**Calculated formation energy, mean nearest-neighbour distance and minimum direct gap for crystals of space group C2/m**

Below are 9 crystals of space group C2/m. For each one, the table gives formation energy, mean nearest-neighbour distance and minimum direct gap. The values come from r2SCAN calculations in the unnamed plane-wave code.

| crystal | formation energy (eV/atom) | mean nearest-neighbour distance (Å) | minimum direct gap (eV) |
|---|---|---|---|
| Mg4ZrHfO8 | -3.241 | 2.0342 | 4.590 |
| SrCa4O5 | -3.151 | 2.3784 | 4.357 |
| La2SeNF | -2.715 | 2.5385 | 2.676 |
| TaZn2N3 | -0.492 | 2.1209 | 1.378 |
| AlIn2Cu3O6 | -1.617 | 1.9020 | 1.125 |
| Y3Sc2InN6 | -1.645 | 2.2956 | 1.097 |
| Sc2AlN3 | -1.812 | 2.1189 | 0.881 |
| YScGa6N8 | -0.553 | 2.0502 | 0.356 |
| CdSn5Se6 | -0.443 | 2.9000 | 0.295 |

Mg4ZrHfO8 has the largest minimum direct gap, at 4.590 eV. CdSn5Se6 has the smallest, at 0.295 eV. As a rule, a higher formation energy comes with a smaller minimum direct gap. The rule is not strict. The tendency does not hold for TaZn2N3 and Sc2AlN3. The formation energy is -0.492 eV/atom for TaZn2N3 and -1.812 eV/atom for Sc2AlN3. The minimum direct gap is 1.378 eV for TaZn2N3 and 0.881 eV for Sc2AlN3, so larger for TaZn2N3. For the 3 crystals that contain oxygen, the mean minimum direct gap comes to 3.357 eV. For all other crystals, it comes to 1.114 eV.